**Layer spacing, mean nearest-neighbour distance and energy above the bulk of sheets that contain molybdenum**

SevenNet-l3i5+D3(BJ) calculations in SevenNet 0.13.0 gave the layer spacing, mean nearest-neighbour distance and energy above the bulk listed here for 17 sheets that contain molybdenum.

```
crystal        form  layer spacing (Å)  mean nearest-neighbour distance (Å)  energy above the bulk (J/m²)
V2WMoO10   2 layers              4.286                               1.7519                         0.772
W2MoS6     2 layers              5.948                               2.4024                         0.574
WMo2S6     2 layers              5.977                               2.4013                         0.565
WMo3S8     2 layers              5.987                               2.4023                         0.561
MoS2       5 layers              6.025                               2.4044                         0.557
W3MoSe2S6  2 layers              6.043                               2.4266                         0.582
WMoS4      3 layers              6.051                               2.4040                         0.561
WMo2Se2S4  2 layers              6.070                               2.4328                         0.565
WMo2Se3S3  2 layers              6.097                               2.4480                         0.579
Mo2SeS3    2 layers              6.112                               2.4219                         0.540
MoSeS      5 layers              6.176                               2.4499                         0.541
WMoSe2S2   2 layers              6.199                               2.4519                         0.567
Mo4Se7S    2 layers              6.317                               2.4947                         0.545
WMoSe4     2 layers              6.344                               2.5353                         0.575
MoSe2      3 layers              6.365                               2.5319                         0.555
WMoTeSe3   2 layers              6.439                               2.5679                         0.640
MoTeS      2 layers              6.466                               2.5219                         0.593
```

A larger mean nearest-neighbour distance tends to go with a larger layer spacing. One exception is WMo2Se2S4 compared with Mo2SeS3: a larger mean nearest-neighbour distance (2.4328 Å against 2.4219 Å), but a smaller layer spacing (6.070 Å against 6.112 Å).

WMoSe4 and MoTeS are another exception: WMoSe4 has the larger mean nearest-neighbour distance (2.5353 Å against 2.5219 Å), but its layer spacing is smaller (6.344 Å against 6.466 Å). WMoTeSe3 has the largest mean nearest-neighbour distance in the table, 2.5679 Å, and V2WMoO10 the smallest mean nearest-neighbour distance, 1.7519 Å.